**Point defects in crystals that contain nitrogen: density of states near the Fermi level and distance to the site's neighbours**

This table gives calculated density of states near the Fermi level and distance to the site's neighbours for 10 point defects in crystals that contain nitrogen. All values come from r2SCAN calculations that we run in VASP.

| crystal | crystal structure | defect | DOS within 0.4 eV of the Fermi level (states/eV per atom) | mean distance to neighbours (Å) |
|---|---|---|---|---|
| MoN | WC type | 25% W | 0.535 | 2.17 |
| TiTaWN3 | P3m1 | C-doped, cell of 24 atoms | 0.285 | 2.21 |
| TiNb2N3 | Cmcm | 25% Hf | 0.400 | 2.21 |
| InN | rock salt | 25% V | 0.349 | 2.29 |
| HfNb5N6 | P-6m2 | 16.7% O | 0.239 | 2.29 |
| Hf4CN3 | C2/m | 25% Zr | 0.261 | 2.31 |
| WN | WC type | Ru-doped, cell of 36 atoms | 0.436 | 2.36 |
| Ti3CrN4 | Pm-3m | 12.5% Cl | 0.280 | 2.38 |
| TaNb2N3 | Pmn2_1 | 16.7% S | 0.188 | 2.38 |
| Al5GaAs3N3 | P3m1 | Te-doped, cell of 48 atoms | 0.070 | 2.59 |

The largest distance to the site's neighbours we find is that of Te-doped Al5GaAs3N3, 2.59 Å, and the smallest distance to the site's neighbours is that of MoN with 25% W, 2.17 Å. Most crystals follow one pattern here: the larger the distance to the site's neighbours, the lower the density of states near the Fermi level. Compared with C-doped TiTaWN3, Ru-doped WN goes against the trend. It has a larger distance to the site's neighbours, 2.36 Å instead of 2.21 Å, and still its density of states near the Fermi level of 0.436 states/eV per atom is higher than the 0.285 states/eV per atom of C-doped TiTaWN3. Likewise, Ti3CrN4 with 12.5% Cl does not follow the tendency when we compare it with HfNb5N6 with 16.7% O. Its distance to the site's neighbours is larger, 2.38 Å against 2.29 Å, but its density of states near the Fermi level is higher, 0.280 states/eV per atom against 0.239 states/eV per atom.